### Band gaps for a set of crystals that contain yttrium

For this exercise I calculated the band gaps of 8 crystals that contain yttrium with AM05, running Quantum ESPRESSO, and collected the results in the table below. Before these calculations, I relaxed the crystal structures with a different method, PBEsol. The formula alone fixes the mean atomic mass, so this column does not depend on the calculations. I expect the band gaps from AM05 to be smaller than measured, as is usually the case.

```
crystal,band gap (eV),mean atomic mass (u)
YF3 (P-3m1),7.777,36.48
YScInN3 (Imm2),1.120,48.45
Y5AlN6 (P-6m2),0.793,46.30
Y3AlN4 (P-43m),0.680,43.72
Y5AlAs6 (P-6m2),0.000,76.75
Ca2Y2Bi2C (P-6m2),0.000,98.28
YIn3N4 (Pmmm),0.000,61.17
Y5AlP6 (P-6m2),0.000,54.78
```

In most cases, the crystals whose mean atomic mass is higher are those whose band gap is smaller. Compare YScInN3 with Y3AlN4: with mean atomic mass values of 48.45 u and 43.72 u, the mean atomic mass of YScInN3 is higher. Its band gap, however, is larger, at 1.120 eV against 0.680 eV.